Calculations with LDA in CP2K 2026.2 supplied the electron affinity, band gap, surface energy and mean nearest-neighbour distance shown below for 13 films that contain boron.

| crystal | crystal structure | film | electron affinity (eV) | band gap (eV) | surface energy (J/m²) | mean nearest-neighbour distance (Å) |
|---|---|---|---|---|---|---|
| AlB2N3(010) | Cm | 5.3 Å | 2.9 | 2.60 | 1.697 | 1.511 |
| AlGaB2N4(11-20) | P3m1 | 5.8 Å | 3.3 | 2.10 | 0.837 | 1.541 |
| B3AsN2(100) | Imm2 | 5.7 Å | 3.5 | 2.37 | 0.160 | 1.518 |
| Al2In2BAs5(010) | Cm | 4.0 Å | 3.9 | 1.59 | 0.614 | 2.270 |
| Ga2BSb2As(100) | Imm2 | 4.0 Å | 4.0 | 0.92 | 0.533 | 2.206 |
| AlBBiAs(11-20) | R3m | 3.9 Å | 4.0 | 1.18 | 0.724 | 2.159 |
| BSbO4(100) | I-4 | 7.2 Å | 4.0 | 2.60 | 1.200 | 1.519 |
| Al3InBAs5(11-20) | R3m | 7.9 Å | 4.2 | 0.92 | 0.645 | 2.324 |
| B6P(0001) | R-3m | 7.9 Å | 4.4 | 1.14 | 3.184 | 1.712 |
| AlBSb2(11-20) | R3m | 8.1 Å | 4.5 | 0.42 | 0.640 | 2.335 |
| ScBSe3(100) | I-4m2 | 3.6 Å | 4.8 | 0.40 | 0.584 | 2.133 |
| BAs(110) | zinc blende | 16.9 Å | 4.9 | 0.30 | 1.895 | 2.029 |
| BP(110) | zinc blende | 6.4 Å | 5.4 | 0.50 | 2.391 | 1.895 |

On the whole, the band gap is smaller where the electron affinity is larger. The tendency does not hold for BSbO4(100) and AlGaB2N4(11-20). With an electron affinity of 4.0 eV, BSbO4(100) exceeds AlGaB2N4(11-20) (3.3 eV), while its band gap of 2.60 eV is larger than the 2.10 eV of AlGaB2N4(11-20). A further exception is found in BP(110) and ScBSe3(100). Although the electron affinity of BP(110) is larger, at 5.4 eV compared with 4.8 eV, its band gap (0.50 eV) is larger than that of ScBSe3(100) (0.40 eV). Averaged over the 3 crystals that contain nitrogen, the band gap is 2.36 eV. The remaining crystals average 1.00 eV.